### Crystals of space group Pmma and their calculated minimum optical phonon frequency, shear modulus, volume per atom and transverse speed of sound

Calculations with Quantum ESPRESSO at the PBEsol level yielded the minimum optical phonon frequency, shear modulus, volume per atom and transverse speed of sound reported below for 8 crystals of space group Pmma.

```
crystal	min. optical phonon at Γ (cm⁻¹)	shear modulus (GPa)	volume per atom (Å³)	transverse speed of sound (km/s)
IrMo	108	194	14.493	3.43
IrW	101	205	14.705	3.11
PtMo	97	158	14.838	3.12
VPt	95	132	13.760	2.98
SiGe	94	56	21.301	3.78
PtW	91	166	15.036	2.81
ScInN2	64	59	13.848	3.23
SiSn	47	32	26.552	2.64
```

In general, a higher minimum optical phonon frequency goes along with a higher shear modulus in this set. Not all pairs follow the trend. For VPt, the minimum optical phonon frequency is higher than for PtW (95 cm⁻¹ against 91 cm⁻¹), while the shear modulus of VPt (132 GPa) is lower than that of PtW (166 GPa). The minimum optical phonon frequency is highest for IrMo (108 cm⁻¹) and lowest for SiSn (47 cm⁻¹).